## Calculated minimum direct gaps for crystals that contain oxygen

Using PySCF 2.15.1 with revPBE, minimum direct gaps were calculated for 7 crystals that contain oxygen. The table gives the results. All calculations start from structures relaxed with PBE. The column for mean atomic mass is taken from the formula of each crystal.

| crystal | structure | minimum direct gap (eV) | mean atomic mass (u) |
|---|---|---|---|
| HfO2 | P4_2/nmc | 4.80 | 70.2 |
| Ga2O3 | P-3m1 | 2.53 | 37.5 |
| La2O3 | P-3m1 | 4.05 | 65.2 |
| ZrO2 | Pca2_1 | 3.92 | 41.1 |
| ZrO2 | P4_2/nmc | 4.10 | 41.1 |
| Ba2TiSnO6 | Fm-3m | 2.54 | 53.7 |
| Li2TiWO6 | Pmm2 | 1.98 | 34.2 |

The minimum direct gap ranges from 1.98 eV for Li2TiWO6 to 4.80 eV for HfO2. The minimum direct gap mostly follows the mean atomic mass: the higher the one, the larger the other, with some exceptions. Ba2TiSnO6 and ZrO2 (P4_2/nmc) go against this: Ba2TiSnO6 has the higher mean atomic mass (53.7 u against 41.1 u), yet its minimum direct gap is smaller, 2.54 eV against 4.10 eV.